Below are 8 crystals of two elements with their elastic constant C33 and formation energy, each calculated in SevenNet 0.13.0 using SevenNet-0.

```
crystal          C33 (GPa)  formation energy (eV/atom)
TaC (P-62m)          517.0                       -0.22
Co3Cu2 (P-3m1)       321.1                        0.47
AlPd (R-3m)          289.3                       -0.78
Co3Cu (R-3m)         231.9                        0.07
Pd2Pt3 (I4/mmm)      225.8                        0.00
ZnO (wurtzite)       208.5                       -1.47
Zr2V (P-6m2)         156.1                        0.31
ZnTe (wurtzite)       72.2                       -0.49
```

Sorted by formation energy, the crystals show no clear pattern in elastic constant C33. The formation energy ranges from -1.47 eV/atom for ZnO to 0.47 eV/atom for Co3Cu2.